The table lists the mean nearest-neighbour distance and formation energy of 11 crystals that contain vanadium, calculated with PBE in GPAW 26.7.0.

| crystal | mean nearest-neighbour distance (Å) | formation energy (eV/atom) |
|---|---|---|
| CaV2O6 (Fm-3m) | 1.96 | -2.331 |
| VCrCl2F6 (Fm-3m) | 2.13 | -1.702 |
| VBrO2 (P4/mmm) | 2.01 | -1.558 |
| Ta5VC6 (Pmmm) | 2.20 | -0.608 |
| VSe (NiAs type) | 2.61 | -0.510 |
| V4InC3 (P6_3/mmc) | 2.16 | -0.461 |
| NbVSiC (R3m) | 2.23 | -0.428 |
| V2Pd2Si3Ge (Pm) | 2.44 | -0.344 |
| V3Ge (Pm-3n) | 2.46 | -0.333 |
| Ta2VAl9 (Fmmm) | 2.69 | -0.304 |
| ScTaV4 (F-43m) | 2.71 | 0.113 |

The table shows a tendency for formation energy and mean nearest-neighbour distance to increase together: where the formation energy is higher, the mean nearest-neighbour distance is mostly larger. The tendency does not hold for NbVSiC and VSe. Although NbVSiC has a higher formation energy (-0.428 eV/atom, against -0.510 eV/atom for VSe), its mean nearest-neighbour distance of 2.23 Å is smaller than the 2.61 Å of VSe. Among the crystals listed, ScTaV4 has the highest formation energy (0.113 eV/atom) and CaV2O6 the lowest (-2.331 eV/atom).